Listed below are the band gaps of 14 crystals that contain aluminium, as calculated with rSCAN in VASP. The structures used here come from an earlier relaxation with PBEsol. The mean atomic mass in the table is not a calculated result. It follows directly from the formula.

```
crystal             band gap (eV)  mean atomic mass (u)
Al3NiCu (P3m1)              0.000                    41
AlSb (zinc blende)          1.459                    74
AlFe2O4 (spinel)            0.000                    29
AlGa2InAsP3 (Pm)            1.346                    56
Sc2AlP3 (P-6m2)             0.000                    35
Al2BAs3 (P3m1)              0.613                    48
YSc2Al2N5 (R3m)             0.698                    30
Al4GaAs5 (Imm2)             1.778                    55
Al2B3N5 (R3m)               3.239                    16
AlGa2As3 (P3m1)             1.222                    65
ScAlMgO4 (R3m)              5.049                    23
Al3AsP2 (P3m1)              1.660                    36
GaAlSb2 (R3m)               0.648                    85
Al2SbP (P3m1)               0.652                    52
```

The band gap does not follow the mean atomic mass in any clear way in this set.